Crystals that contain nickel and their calculated densities of states near the Fermi level

Listed below are the densities of states near the Fermi level of 13 crystals that contain nickel, as calculated using PBE+rVV10L and the VASP code. All structures used here were relaxed beforehand with PBEsol. The mean atomic mass listed in the table follows from the composition and requires no calculation.

```
crystal	mean atomic mass (u)	DOS within 0.2 eV of the Fermi level (states/eV per atom)
CaZnNiP2 (I-4m2)	45.2	0.451
NiSi (Pnma)	43.4	0.257
Ni4SiGe3 (Cm)	60.1	0.362
Zn3FeNi3Ge (P4mm)	62.6	0.676
NiPtGe2 (Pmn2_1)	99.8	0.314
LuAlNiRe (F-43m)	111.7	0.796
Ni4Si3Ge (Pm)	49.0	0.277
Ni2B (I4/mcm)	42.7	0.608
FeNi3Ir3Ge (P4mm)	110.2	1.024
Al4Ni3 (C2/m)	40.6	0.497
NiPtSi2 (Pmc2_1)	77.5	0.231
LiNiSeS (P3m1)	44.2	0.651
NiPtGe2 (P2_1/m)	99.8	0.365
```

A comparison of the mean atomic mass with the density of states near the Fermi level reveals no clear trend for the crystals listed. Among the crystals considered, FeNi3Ir3Ge has the highest density of states near the Fermi level (1.024 states/eV per atom) and NiPtSi2 the lowest (0.231 states/eV per atom).